For 9 crystals of space group I-4 the volume per atom, formation energy and density were computed with WC, using SIESTA 5.4.2, and the results are listed below. Unlike the other columns, the mean atomic mass does not depend on the calculations. It is given by the formula.

```
crystal     mean atomic mass (u)  volume per atom (Å³)  formation energy (eV/atom)  density (g/cm³)
La8SnPb5                     162                 33.45                     -0.6525              8.0
Zn2SiSnBi4                   139                 32.80                      0.2534              7.0
La8Sn5Pb                     137                 32.82                     -0.7589              6.9
Cd2GePbAs4                   101                 27.72                      0.0207              6.0
MgGa2Te4                      96                 31.81                     -0.4390              5.0
Zn2SiSnSb4                    96                 29.63                      0.0889              5.4
Cd2SiGeAs4                    78                 24.81                     -0.0693              5.2
Zn2SiSnAs4                    72                 23.55                     -0.1139              5.1
LiGePO4                       25                 13.53                     -1.9451              3.1
```

Crystals with a higher density tend to have a higher mean atomic mass as well, though this is a tendency rather than a strict rule. The trend does not hold everywhere. Cd2SiGeAs4 has a higher density than MgGa2Te4 (5.2 g/cm³ vs. 5.0 g/cm³), and still its mean atomic mass (78 u) is lower than that of MgGa2Te4 (96 u). Comparing the two, MgGa2Te4 has the heavier atoms but the lower density. That is because its volume per atom of 31.81 Å³ is larger than the 24.81 Å³ of Cd2SiGeAs4, and density is the mean atomic mass divided by this volume. Looking at the density, the range runs from 3.1 g/cm³ for LiGePO4 up to 8.0 g/cm³ for La8SnPb5.